## The Sommerfeld coefficient and maximum lasting d-shell moment of crystals that contain aluminium

Calculations with PBEsol+DMFT in w2dynamics 1.1.5 on the bands of Quantum ESPRESSO 7.5 have given us the Sommerfeld coefficient and maximum lasting d-shell moment of 16 crystals that contain aluminium, which are set out in the table below. Before these calculations, the crystal structures had been relaxed with r2SCAN. The calculations assume a paramagnet at 600 K.

```
crystal     structure  Sommerfeld coefficient γ (mJ/(K²·mol of atoms))  max. lasting moment of a d shell (μB)
Al3Rh        P6_3/mmc                                             0.42                                   0.00
Al2NiCu       Heusler                                             0.56                                   0.00
TiTa2AlC2    P6_3/mmc                                             0.59                                   0.00
Al3Ru2         I4/mmm                                             0.62                                   0.02
Ti3AlC2      P6_3/mmc                                             0.76                                   0.07
TiAl2Pt        P4/mmm                                             0.87                                   0.16
Al4Ni3Ag         Cmmm                                             0.87                                   0.04
AlCo2Ge2        P-3m1                                             0.95                                   0.06
TaAlMoC         P-6m2                                             0.96                                   0.08
AlCo2SiGe2      P-4m2                                             1.44                                   0.09
TiNbAl6        P4/mmm                                             1.60                                   0.19
Al8Co          I4/mmm                                             1.61                                   0.18
MnAl2Re3         Amm2                                             1.73                                   0.39
Hf2Al3Ni         R-3m                                             1.83                                   0.08
HfAlNi2       Heusler                                             1.94                                   0.09
Nb6AlSb          Pm-3                                             4.70                                   0.17
```

As the maximum lasting d-shell moment becomes larger, the Sommerfeld coefficient generally becomes larger as well, though a few crystals may depart from this pattern. This tendency does not hold everywhere. TiNbAl6 has a larger maximum lasting d-shell moment than HfAlNi2 (0.19 μB against 0.09 μB), yet its Sommerfeld coefficient of 1.60 mJ/(K²·mol of atoms) is smaller than the 1.94 mJ/(K²·mol of atoms) of HfAlNi2. Not all of the crystals considered here are necessarily accessible in practice, as calculations of this kind cannot show that, and some exist only on paper.